# Crystals of four elements: Debye temperature and Poisson's ratio

PBE calculations performed in SIESTA provide the Debye temperature and Poisson's ratio of the 16 crystals of four elements collected here.

```
crystal,elastic Debye temperature (K),Poisson's ratio
Na2TaNbO6 (P4/mmm),634.28,0.259
Li2TaNbO6 (R3),521.41,0.242
Ba2TaSnO6 (Fm-3m),397.03,0.278
LaZnPO (P4/nmm),323.74,0.263
SrPbS2O6 (Pm),306.30,0.293
Mg4As2BrCl (P2/m),292.87,0.311
K2AgAuO4 (P-1),282.37,0.308
Li2AsPSe4 (P1),223.29,0.189
Cs2GaTlF6 (Fm-3m),206.02,0.328
Cd3HgSeS3 (P3m1),186.12,0.369
ZnCdHg2Te4 (I-42m),165.35,0.322
Na3SbSe2S2 (Fmm2),161.84,0.269
Mg4Bi2BrCl (P2/m),159.87,0.370
Cs4MnCoS4 (I222),153.70,0.337
Cs2InSbBr6 (Fm-3m),129.79,0.336
Cs4InTl3I8 (P-3m1),87.70,0.338
```

Among these crystals, Mg4Bi2BrCl has the highest Poisson's ratio (0.370) and Li2AsPSe4 the lowest Poisson's ratio (0.189). A higher Debye temperature is, for most entries, accompanied by a lower Poisson's ratio. One exception concerns Ba2TaSnO6 and Li2AsPSe4. The Debye temperature is higher for Ba2TaSnO6 (397.03 K) than for Li2AsPSe4 (223.29 K), whereas the Poisson's ratio is higher for Ba2TaSnO6 (0.278) than for Li2AsPSe4 (0.189). Among the entries, 3 crystals contain tantalum. Their mean Poisson's ratio is 0.260, against 0.310 for the rest of the table.